## Calculated ionisation energy, minimum direct gap and electron affinity for films that contain oxygen

Calculated here with HISS in the unnamed plane-wave code: ionisation energy, minimum direct gap and electron affinity of 9 films that contain oxygen, one row per crystal. Relaxation of the structures was done separately, with HSE06, ahead of these runs.

<table>
<tr><th>crystal</th><th>crystal structure</th><th>film</th><th>ionisation energy (eV)</th><th>minimum direct gap (eV)</th><th>electron affinity (eV)</th></tr>
<tr><td>TiO2(110)</td><td>Pbcn</td><td>3.5 Å</td><td>9.442</td><td>5.81</td><td>3.71</td></tr>
<tr><td>ScVO4(101)</td><td>I4_1/a</td><td>13.2 Å</td><td>8.199</td><td>5.00</td><td>3.27</td></tr>
<tr><td>Ga2O3(100)</td><td>Pbcn</td><td>7.4 Å</td><td>8.070</td><td>5.16</td><td>2.93</td></tr>
<tr><td>Zn2GaNO2(100)</td><td>Cmc2_1</td><td>4.8 Å</td><td>6.550</td><td>3.75</td><td>2.80</td></tr>
<tr><td>MgNiO3(0001)</td><td>R-3</td><td>4.5 Å</td><td>6.324</td><td>4.03</td><td>2.29</td></tr>
<tr><td>GaBiO3(001)</td><td>Pcca</td><td>9.9 Å</td><td>5.577</td><td>3.40</td><td>2.17</td></tr>
<tr><td>Ba3MoO6(010)</td><td>C2/m</td><td>6.0 Å</td><td>5.603</td><td>4.14</td><td>1.46</td></tr>
<tr><td>CaWO4(101)</td><td>I4_1/a</td><td>14.2 Å</td><td>7.959</td><td>6.69</td><td>1.27</td></tr>
<tr><td>Li2O(311)</td><td>antifluorite</td><td>5.5 Å</td><td>5.050</td><td>4.16</td><td>1.00</td></tr>
</table>

Set side by side, minimum direct gap and ionisation energy mostly move in the same direction, a larger minimum direct gap going with a higher ionisation energy. Not every pair follows the tendency. The minimum direct gap of Li2O(311) is larger than that of Zn2GaNO2(100) (4.16 eV versus 3.75 eV), while its ionisation energy of 5.050 eV is lower than the 6.550 eV of Zn2GaNO2(100). Of all entries, CaWO4(101) comes out with the largest minimum direct gap (6.69 eV) and GaBiO3(001) with the smallest minimum direct gap (3.40 eV).